In the following table, 7 crystals of two elements are compared by their elastic constant C33 and mean nearest-neighbour distance, as calculated with PBEsol in VASP.

<table>
<tr><th>crystal</th><th>C33 (GPa)</th><th>mean nearest-neighbour distance (Å)</th></tr>
<tr><td>NaP3 (R-3m)</td><td>20</td><td>2.23</td></tr>
<tr><td>Sr2Hg (I4/mmm)</td><td>34</td><td>3.37</td></tr>
<tr><td>Ge3Sn (P-4m2)</td><td>95</td><td>2.52</td></tr>
<tr><td>YGa2 (P6/mmm)</td><td>96</td><td>2.65</td></tr>
<tr><td>ZnS (wurtzite)</td><td>148</td><td>2.32</td></tr>
<tr><td>Nb2Mo3 (I4/mmm)</td><td>418</td><td>2.74</td></tr>
<tr><td>GeO2 (rutile)</td><td>533</td><td>1.89</td></tr>
</table>

At 3.37 Å, Sr2Hg has the largest mean nearest-neighbour distance in the table, and GeO2, at 1.89 Å, has the smallest. No clear relation between the elastic constant C33 and the mean nearest-neighbour distance is apparent in this table.